Mean nearest-neighbour distance and formation energy for crystals that contain nitrogen

Calculated mean nearest-neighbour distance and formation energy of 12 crystals that contain nitrogen are given below. Method: PBEsol. Program: VASP.

| crystal | mean nearest-neighbour distance (Å) | formation energy (eV/atom) |
|---|---|---|
| Sc6In2CN (Fm-3m) | 2.411 | −0.992 |
| Al4InAs4N (R3m) | 2.313 | −0.300 |
| SrTiN2 (P-6m2) | 2.261 | −0.496 |
| Zr3N (R-3c) | 2.245 | −1.038 |
| HfTaCN (P4/mmm) | 2.229 | −1.277 |
| Sc4AlGa2InN8 (P2/m) | 2.128 | −1.142 |
| Ti4CN3 (P-3m1) | 2.103 | −1.620 |
| Ga7P3N4 (R3m) | 2.058 | −0.284 |
| NbV2N3 (P-62m) | 1.952 | −1.253 |
| B6As3P2N (P3m1) | 1.907 | −0.055 |
| In4B4AsP3N4 (P3m1) | 1.819 | −0.174 |
| Na3PN2O6 (Imm2) | 1.611 | −1.224 |

In this table, mean nearest-neighbour distance does not follow formation energy in any clear way.